Sheets that contain sulfur compared by minimum direct gap, layer spacing, mean nearest-neighbour distance and ionisation energy

Tabulated are calculated minimum direct gap, layer spacing, mean nearest-neighbour distance and ionisation energy (LDA, CP2K) for 8 sheets that contain sulfur.

\begin{tabular}{lrrrrr}
\hline
crystal & form & minimum direct gap (eV) & layer spacing (Å) & mean nearest-neighbour distance (Å) & ionisation energy (eV) \\
\hline
Bi2Sb2Te5S & 2 layers & 0.5 & 9.9515 & 2.968 & 5.1 \\
Bi2Se2S & 2 layers & 0.5 & 9.2152 & 2.852 & 5.7 \\
SnS2 & turned 180°, S over Sn & 1.6 & 5.6486 & 2.553 & 6.8 \\
ZrS2 & parallel, S over Zr & 1.5 & 5.7947 & 2.528 & 6.5 \\
LaBiS2O & 2 layers & 0.6 & 13.7418 & 2.500 & 5.4 \\
TiSn4S10 & 2 layers & 0.9 & 5.5643 & 2.496 & 6.6 \\
MoS2 & turned 180°, S over a hollow & 1.8 & 5.9926 & 2.385 & 5.4 \\
GaS & 4 layers & 1.8 & 7.6204 & 2.313 & 5.7 \\
\hline
\end{tabular}

Extremes of layer spacing: LaBiS2O at 13.7418 Å and TiSn4S10 at 5.5643 Å. A larger layer spacing tends to go with a lower ionisation energy. The trend does not hold for Bi2Se2S and MoS2: with a larger layer spacing (9.2152 Å against 5.9926 Å), Bi2Se2S has a higher ionisation energy (5.7 eV against 5.4 eV). Averaged over the 3 crystals that contain bismuth, the layer spacing is 10.9695 Å. The remaining crystals average 6.1241 Å.